We calculated the maximum shift of a host atom, maximum atomic spin moment and outward shift of the neighbours of 9 point defects in crystals that contain gallium with r2SCAN, using VASP. The results are shown in the table below.

| crystal | crystal structure | defect | max. shift of a host atom (Å) | max. spin moment of an atom (μB) | mean outward shift of neighbours (Å) |
|---|---|---|---|---|---|
| ZnGaPS | R3m | Ga vacancy, cell of 27 atoms | 0.18 | 0.357 | 0.014 |
| Mn2AlGaSn2 | P4mm | Sn-on-Ga antisite, cell of 24 atoms | 0.15 | 3.438 | 0.076 |
| MgAl2Ga2CdO8 | Imm2 | Mg-on-Al antisite, cell of 28 atoms | 0.17 | 0.144 | 0.122 |
| Ga2O3 | Ia-3 | Ga vacancy (site 1 of 2), cell of 39 atoms | 0.20 | 0.602 | 0.126 |
| GaSe | – | Ga-on-Se antisite, sheet, cell of 36 atoms | 0.18 | 0.171 | 0.152 |
| Ga2B3N5 | Cm | N vacancy (site 5 of 5), cell of 29 atoms | 0.58 | 0.158 | 0.203 |
| Al2GaN3 | Cm | Al vacancy (site 4 of 4), cell of 35 atoms | 0.24 | 0.517 | 0.213 |
| AlGaB2N4 | Amm2 | N vacancy (next to 2 B), cell of 31 atoms | 0.28 | 0.173 | 0.245 |
| MgScGaO4 | R3m | Sc vacancy, cell of 27 atoms | 0.37 | 0.580 | 0.246 |

Of all the crystals in the table, the Sn-on-Ga antisite in Mn2AlGaSn2 has the largest maximum atomic spin moment, at 3.438 μB, and the Mg-on-Al antisite in MgAl2Ga2CdO8 has the smallest maximum atomic spin moment, at 0.144 μB. Sorting the crystals by maximum shift of a host atom does not bring any order into the maximum atomic spin moment. In this table, the two properties are not clearly related.